**The minimum direct gap, density and volume per atom of crystals of space group Fm-3m**

For 12 crystals of space group Fm-3m I calculated the minimum direct gap, density and volume per atom with SCAN, running the calculations in GPAW. The results are in the table that follows.

| crystal | minimum direct gap (eV) | density (g/cm³) | volume per atom (Å³) |
|---|---|---|---|
| Na3ScF6 | 6.6 | 2.69 | 14.071 |
| Na3YF6 | 6.0 | 2.85 | 15.815 |
| Na3Sb | 1.0 | 3.07 | 25.772 |
| Li3Sb | 2.7 | 3.38 | 17.526 |
| K3Bi | 0.7 | 3.49 | 38.835 |
| Rb3Sb | 1.2 | 3.68 | 42.698 |
| Cs2AgSbCl6 | 2.6 | 3.87 | 30.410 |
| In2SiF6 | 4.2 | 4.07 | 16.849 |
| Na3TlF6 | 4.1 | 4.10 | 15.686 |
| Cs2LiBiBr6 | 3.5 | 4.60 | 34.733 |
| Cs2AgBiBr6 | 2.5 | 4.89 | 36.102 |
| Tl2SiF6 | 5.3 | 6.04 | 16.838 |

The largest volume per atom in the table belongs to Rb3Sb, at 42.698 Å³, and the smallest to Na3ScF6, at 14.071 Å³. A larger volume per atom usually goes with a smaller minimum direct gap here. Compare Cs2LiBiBr6 with Na3Sb. Although Cs2LiBiBr6 has the larger volume per atom, 34.733 Å³ against 25.772 Å³, its minimum direct gap of 3.5 eV is larger than that of Na3Sb, 1.0 eV. Of the crystals in the table, 5 contain fluorine. Their mean volume per atom is 15.852 Å³, while the others average 32.297 Å³.